# Density, density of states near the Fermi level and mean nearest-neighbour distance for a set of crystals of three elements

The density, density of states near the Fermi level and mean nearest-neighbour distance were calculated for 14 crystals of three elements. The method is rVV10. The program is Quantum ESPRESSO. The column for mean atomic mass follows directly from each formula.

| crystal | structure | density (g/cm³) | DOS within 0.2 eV of the Fermi level (states/eV per atom) | mean atomic mass (u) | mean nearest-neighbour distance (Å) |
|---|---|---|---|---|---|
| NbVN2 | P3m1 | 5.8 | 0.574 | 42.97 | 1.919 |
| NbAlN2 | P3m1 | 5.0 | 0.492 | 36.98 | 1.966 |
| Ta2MoN3 | P-6 | 11.9 | 0.453 | 83.31 | 2.088 |
| Ti3TaC4 | Pm-3m | 7.3 | 0.226 | 46.57 | 2.199 |
| AlBAs2 | P-3m1 | 4.1 | 0.374 | 46.91 | 2.211 |
| TaMo3C4 | Pm-3m | 9.9 | 0.582 | 64.61 | 2.213 |
| NaInO | P4/mmm | 4.9 | 0.228 | 51.27 | 2.314 |
| Zr3CN2 | P-3m1 | 6.8 | 0.314 | 52.28 | 2.314 |
| CaPd2P2 | I4/mmm | 6.0 | 0.387 | 62.97 | 2.510 |
| LaPd2P2 | I4/mmm | 7.5 | 0.320 | 82.74 | 2.570 |
| In2AsP | P4/mmm | 6.0 | 0.638 | 83.88 | 2.842 |
| Ag2PdSn | Heusler | 9.8 | 0.361 | 110.22 | 2.897 |
| LiAg2Sn | Heusler | 7.5 | 0.243 | 85.35 | 2.902 |
| KMg2Ga | F-43m | 2.5 | 0.577 | 39.36 | 3.258 |

The density is highest for Ta2MoN3 (11.9 g/cm³) and lowest for KMg2Ga (2.5 g/cm³). The density and the mean atomic mass tend to rise together. A higher density mostly goes with a higher mean atomic mass.

TaMo3C4 is an exception. Its density is higher than that of In2AsP (9.9 g/cm³ against 6.0 g/cm³). But its mean atomic mass is lower: 64.61 u against 83.88 u. In2AsP has heavier atoms, yet it is less dense than TaMo3C4. The reason is that its atoms take up more room. The volume per atom is 23.030 Å³ for In2AsP and 10.835 Å³ for TaMo3C4. Split the table into the 3 crystals that contain tantalum and the rest. The mean density is 9.7 g/cm³ for the first group and 6.0 g/cm³ for the second.